### Band gap, volume per atom, maximum atomic spin moment and density for a set of crystals of space group R3

Listed below are the calculated band gap, volume per atom, maximum atomic spin moment and density of 9 crystals of space group R3. The calculations were done with PBEsol in the unnamed plane-wave code.

| crystal | band gap (eV) | volume per atom (Å³) | max. spin moment of an atom (μB) | density (g/cm³) |
|---|---|---|---|---|
| ScAl2RuO6 | 0.0 | 9.7 | 0.591 | 5.046 |
| Cr2FeCoO6 | 0.0 | 9.3 | 3.410 | 5.607 |
| MnCrIr6Si8 | 0.0 | 13.0 | 1.567 | 11.892 |
| Ti2AlGaO6 | 0.0 | 9.8 | 0.675 | 4.876 |
| Mn4SiGe3 | 0.0 | 12.1 | 1.102 | 7.965 |
| AlFe2BiO6 | 0.0 | 10.5 | 3.369 | 7.012 |
| Ti2CoNiO6 | 0.2 | 9.9 | 2.379 | 5.199 |
| TiMn3O6 | 0.4 | 10.0 | 3.693 | 5.106 |
| La2TiBiO6 | 0.5 | 15.7 | 0.107 | 6.675 |

The volume per atom is largest for La2TiBiO6 (15.7 Å³) and smallest for Cr2FeCoO6 (9.3 Å³). Looking down the table, one sees that the volume per atom mostly follows the density: crystals with a higher density usually have a larger volume per atom.

Cr2FeCoO6 is an exception to this trend: its density is higher than that of Ti2AlGaO6 (5.607 g/cm³ against 4.876 g/cm³), yet its volume per atom is smaller (9.3 Å³ against 9.8 Å³). Density equals mean atomic mass over volume per atom. If these are given in u and Å³, the factor 1.6605 converts the ratio to g/cm³.